## Values of longitudinal speed of sound, elastic constant C11, Poisson's ratio and density in a set of crystals that contain lanthanum

For 8 crystals that contain lanthanum, the longitudinal speed of sound, elastic constant C11, Poisson's ratio and density were calculated with PBEsol using the unnamed plane-wave code, and the results are collected below.

| crystal | longitudinal speed of sound (km/s) | C11 (GPa) | Poisson's ratio | density (g/cm³) |
|---|---|---|---|---|
| ThLaRu6B4 (P6/mmm) | 5.97 | 401 | 0.31 | 10.7 |
| La2AlGaNi8 (P-6m2) | 5.24 | 206 | 0.31 | 8.1 |
| LaRh2 (cubic Laves) | 4.60 | 198 | 0.35 | 10.5 |
| LaPtBi (half-Heusler) | 3.51 | 153 | 0.32 | 11.1 |
| La4InTe3 (I4/mmm) | 3.76 | 148 | 0.29 | 6.6 |
| LaGa3Pt (I4mm) | 4.04 | 140 | 0.33 | 9.2 |
| La2Zn (I4/mcm) | 3.18 | 72 | 0.29 | 7.0 |
| LaMg2 (cubic Laves) | 4.05 | 61 | 0.29 | 3.8 |

- Crystals with a higher density tend to have a higher Poisson's ratio as well.
- The trend does not hold for ThLaRu6B4 and LaGa3Pt, among others: ThLaRu6B4 has the higher density of the two (10.7 g/cm³ against 9.2 g/cm³) but a lower Poisson's ratio (0.31 against 0.33).
- A further departure occurs for LaPtBi and LaRh2: although LaPtBi has a higher density (11.1 g/cm³ versus 10.5 g/cm³), its Poisson's ratio (0.32) is lower than that of LaRh2 (0.35).